I calculated the minimum direct gaps of 15 crystals that contain molybdenum with GLLB-SC, using GPAW 26.7.0, and collected the results in the table below. The geometries were relaxed with PBE+D3(BJ) in a separate step before I ran these calculations. Unlike the other columns, the mean atomic mass needs no calculation beyond the formula.

| crystal | mean atomic mass (u) | minimum direct gap (eV) |
|---|---|---|
| MoGeN2F4 (Amm2) | 34 | 4.316 |
| Mo2SeS3 (Cm) | 61 | 1.841 |
| Mo2SeS3 (P3m1) | 61 | 1.613 |
| WMoS4 (Pmmn) | 68 | 1.819 |
| W3MoS8 (Pmm2) | 75 | 1.810 |
| W3MoS8 (R3m) | 75 | 2.036 |
| WMoSeS3 (Pm) | 76 | 1.799 |
| Mo2Se3S (P-3m1) | 77 | 1.629 |
| Mo2Se3S (Pmn2_1) | 77 | 1.475 |
| Mo4Se7S (Cm) | 81 | 1.499 |
| Mo4Te3SeS4 (Cm) | 81 | 0.603 |
| MoTeS (R3m) | 85 | 1.667 |
| MoTeSe (P-6m2) | 101 | 0.824 |
| W2Mo2TeSe7 (Pm) | 103 | 1.563 |
| Mo2Te3Se (P3m1) | 109 | 1.120 |

The minimum direct gap is largest for MoGeN2F4, at 4.316 eV, and smallest for Mo4Te3SeS4, at 0.603 eV. Most crystals with a higher mean atomic mass come out with a smaller minimum direct gap. Against this tendency, the minimum direct gap of MoTeS (1.667 eV) is larger than that of Mo2Se3S (Pmn2_1) (1.475 eV), although MoTeS has a higher mean atomic mass (85 u against 77 u). Averaged over the 10 crystals that contain selenium, the minimum direct gap is 1.397 eV. For the rest it is 2.330 eV.